**Table of band gap and mean nearest-neighbour distance for crystals of space group C2/m that contain oxygen**

The following table covers 12 crystals of space group C2/m that contain oxygen. The band gap and mean nearest-neighbour distance given there were calculated in SIESTA with PBE.

```
crystal,band gap (eV),mean nearest-neighbour distance (Å)
Li2AlGaO4,4.333,2.0036
Sr2HfSnO6,3.549,2.1763
TiO2,2.716,1.8655
Ca2HfPtO6,1.251,2.1198
Ca2ZrPtO6,1.211,2.1243
Ca2TiPtO6,1.125,2.0702
V2Mn2O7,0.346,1.8058
Hf2NbGeO8,0.000,2.1368
Sr2HfRuO6,0.000,2.1277
Nb3WO8,0.000,2.0178
Ca2VPtO6,0.000,2.0546
NaLiNi2O4,0.000,1.9963
```

For Ca2TiPtO6 1.125 eV, Ca2ZrPtO6 1.211 eV, Ca2HfPtO6 1.251 eV, in which one element is replaced by the next one down its group, the band gap rises each time. The mean nearest-neighbour distance does not follow the band gap in any clear way here.